The following table gives calculated values for 10 crystals of space group P-4m2 that contain selenium: the lattice parameter a, maximum zone-centre phonon frequency without LO shift and density, obtained with r2SCAN in the unnamed code.

| crystal | a (Å) | max. phonon at Γ, no LO shift (cm⁻¹) | density (g/cm³) |
|---|---|---|---|
| Al3CuAs2Se2 | 3.974 | 403.5 | 4.22 |
| Al3AuAs2Se2 | 4.005 | 396.0 | 5.15 |
| Ga3CuP2Se2 | 3.884 | 372.8 | 4.87 |
| Mg4Te3Se | 4.490 | 296.2 | 3.65 |
| Sc3AgAs2Se2 | 4.317 | 290.4 | 4.10 |
| Zn2SeS | 3.909 | 285.4 | 4.76 |
| Ba2CdSe2F2 | 4.290 | 282.1 | 5.51 |
| InCuSe2 | 4.126 | 207.9 | 5.68 |
| Cd4Te3Se | 4.572 | 169.7 | 5.64 |
| Hg4Te3Se | 4.591 | 146.6 | 7.72 |

The maximum zone-centre phonon frequency without LO shift mostly runs against the density: crystals with a higher density generally show a lower maximum zone-centre phonon frequency without LO shift. Compare Al3AuAs2Se2 with Sc3AgAs2Se2: the density is higher for Al3AuAs2Se2 (5.15 g/cm³) than for Sc3AgAs2Se2 (4.10 g/cm³), while the maximum zone-centre phonon frequency without LO shift of Al3AuAs2Se2 (396.0 cm⁻¹) is higher than that of Sc3AgAs2Se2 (290.4 cm⁻¹). This is an exception to the tendency. A mean maximum zone-centre phonon frequency without LO shift of 204.2 cm⁻¹ is found for the 3 crystals that contain tellurium, against 319.7 cm⁻¹ for the remaining ones.